## Calculated gap between filled and empty levels and outward shift of the neighbours of point defects in crystals that contain selenium

We computed the gap between filled and empty levels and outward shift of the neighbours of 17 point defects in crystals that contain selenium at the PBE+D3(BJ) level in GPAW, and the table gathers the values.

```
crystal	crystal structure	defect	gap between filled and empty levels (eV)	mean outward shift of neighbours (Å)
SnSeS	P3m1	S-on-Sn antisite, +0.8% biaxial strain in the (0001) plane, cell of 27 atoms	0.791	-0.04
Ga3InSe3S	P3m1	S-on-In antisite, cell of 32 atoms	0.000	0.04
WMoSe2S2	P3m1	W-on-Mo antisite (next to 6 Se), cell of 36 atoms	0.733	0.00
Bi4Se3	R-3m	Se vacancy (3-fold site), +0.8% biaxial strain in the (0001) plane, cell of 27 atoms	0.094	-0.17
Sn2Se3S	C2/m	Se vacancy (site 3 of 3), cell of 23 atoms	0.185	0.02
Al4SeS3	P3m1	S vacancy (site 1 of 3), cell of 31 atoms	0.839	-0.20
Ga2SeS	P-6m2	Se-on-Ga antisite (next to 1 Ga and 3 S), cell of 32 atoms	0.000	0.21
W2Mo2Se5S3	P3m1	Se-on-W antisite (next to 3 S and 3 Se), cell of 36 atoms	0.000	0.13
HfSeS	P3m1	Hf vacancy (site 1 of 4), cell of 35 atoms	0.204	-0.24
Ga3InSe2S2	P3m1	S-on-Se antisite (site 2 of 2), cell of 32 atoms	0.922	-0.03
Al2SeS	R3m	S-on-Se antisite, cell of 28 atoms	1.278	-0.04
WMoSeS3	P3m1	S-on-Mo antisite, cell of 24 atoms	0.000	0.10
In4Se3S	P3m1	S-on-Se antisite (site 3 of 3), cell of 32 atoms	0.480	-0.03
Mo4Te2Se3S3	P3m1	Te-on-Se antisite (site 1 of 3), cell of 36 atoms	0.269	0.06
Sn2SeS3	P3m1	S vacancy (site 2 of 3), −1% biaxial strain in the (0001) plane, cell of 23 atoms	0.614	0.01
Mo4TeSeS6	Cm	S-on-Mo antisite (site 4 of 4), cell of 24 atoms	0.038	0.10
W2SeS3	P3m1	W vacancy (next to 6 S), cell of 23 atoms	0.000	0.01
```

Broadly, where the outward shift of the neighbours is larger, the gap between filled and empty levels is smaller. The trend does not hold for the S-on-Se antisite in Ga3InSe2S2 and the Hf vacancy in HfSeS. Although the outward shift of the neighbours of the S-on-Se antisite in Ga3InSe2S2 is larger (-0.03 Å versus -0.24 Å), its gap between filled and empty levels (0.922 eV) is larger than that of the Hf vacancy in HfSeS (0.204 eV). A second exception is the W-on-Mo antisite in WMoSe2S2, which has a larger outward shift of the neighbours than the Se vacancy in Bi4Se3 (0.00 Å against -0.17 Å), yet its gap between filled and empty levels is larger than that of the Se vacancy in Bi4Se3 (0.733 eV against 0.094 eV).